**Effective hole mass, band gap and effective electron mass of crystals that contain lithium**

The table lists the effective hole mass, band gap and effective electron mass of 11 crystals that contain lithium, calculated with PBEsol in Quantum ESPRESSO 7.5. The mean atomic mass column follows directly from each formula and was not calculated.

```
crystal,structure,hole mass (mₑ),mean atomic mass (u),band gap (eV),electron mass (mₑ)
NaLi2F3,Immm,2.2,16,7.391,0.7
LiZnP,half-Heusler,0.2,34,1.144,0.3
LiHgPO4,Pnma,1.7,43,1.524,0.4
LiScS2,R-3m,0.5,29,1.332,0.5
LiIn2AgS4,I-4,0.5,59,1.219,0.2
LiTa2AgO6,R32,1.9,57,1.964,0.6
RbNaLi2O2,Pmn2_1,1.8,26,1.659,0.5
NaLiS2,P-3m1,1.4,24,1.085,0.5
Li2AlGaO4,P-3m1,1.3,22,3.156,0.4
LiCO2,P2_1/c,1.8,13,3.274,2.6
Li2TaVS6,R3,0.6,44,0.359,0.5
```

Values of effective electron mass range from 0.2 mₑ for LiIn2AgS4 to 2.6 mₑ for LiCO2. On the whole, the effective hole mass rises with the effective electron mass. Compare LiScS2 with LiHgPO4: the effective electron mass is 0.5 mₑ against 0.4 mₑ, so larger for LiScS2, while the effective hole mass of LiScS2 is smaller, 0.5 mₑ against 1.7 mₑ.